Below, the table shows the minimum direct gaps of 15 crystals of space group Cm, as we calculate them with HSE06@PBE in GPAW 26.7.0. Before these calculations, we relax the crystal structures with PBEsol. The formula of each crystal fixes its mean atomic mass, so this column is not a result of the calculations. Whether all of these crystals can be made is a question these calculations do not answer, and some of them exist only on paper.

| crystal | mean atomic mass (u) | minimum direct gap (eV) |
|---|---|---|
| Al3B3PN5 | 17.87 | 1.77 |
| Zn2Al3GaO8 | 29.24 | 4.28 |
| Na2IBrO6 | 34.88 | 5.39 |
| Ga2InBN4 | 40.14 | 2.30 |
| Zn4S3O | 46.71 | 1.87 |
| AlGaIn2S5O | 50.26 | 1.60 |
| LaSb3O8 | 52.68 | 3.56 |
| GaInP2 | 61.62 | 1.86 |
| Si7Sn5 | 65.85 | 0.84 |
| Al4Ga2Sb3As3 | 69.79 | 1.00 |
| Ge5Te3S2 | 81.01 | 0.72 |
| Al2GaIn2Sb5 | 96.21 | 1.00 |
| BePb4SeS4 | 104.50 | 1.66 |
| Cd4HgTe5 | 128.82 | 1.10 |
| Bi2Sb2Te5Se | 137.85 | 0.33 |

As a rule, the table shows a lower mean atomic mass for crystals whose minimum direct gap is larger. Compared with Al3B3PN5, LaSb3O8 goes against the trend. It has a larger minimum direct gap, 3.56 eV instead of 1.77 eV, and still its mean atomic mass of 52.68 u is higher than the 17.87 u of Al3B3PN5. The largest minimum direct gap we find is that of Na2IBrO6, 5.39 eV, and the smallest minimum direct gap is that of Bi2Sb2Te5Se, 0.33 eV. If we split the table, the 5 crystals that contain oxygen reach a mean minimum direct gap of 3.34 eV, and the rest reach 1.26 eV.